Table of Debye temperature and elastic constant C33, calculated with PET-OMat-S in UPET, covering 7 crystals that contain rubidium. Unlike the other columns, the mean atomic mass follows from the formula alone.

```
crystal,structure,mean atomic mass (u),elastic Debye temperature (K),C33 (GPa)
Cs2RbGa9,I-4m2,81.57,226.3,63.1
RbLiSe,P4/nmm,57.13,215.0,30.2
RbSr3AsSe2,P4/mmm,83.03,202.1,92.1
RbGa6Au4,P-6m2,117.43,187.4,75.8
RbBiSe2,R-3m,113.10,184.9,52.8
RbCd6Au4,P-6m2,140.71,135.6,63.6
RbTl6Au4,P-6m2,190.88,83.0,37.5
```

On the whole, crystals with a higher Debye temperature have a lower mean atomic mass, though not without exception. Compare Cs2RbGa9 with RbLiSe: Cs2RbGa9 has the higher Debye temperature (226.3 K against 215.0 K) but the higher mean atomic mass (81.57 u against 57.13 u). Averaged over the 3 crystals that contain gold, the Debye temperature is 135.3 K. The remaining crystals average 207.1 K. Cs2RbGa9 has the highest Debye temperature, at 226.3 K. RbTl6Au4 has the lowest, at 83.0 K.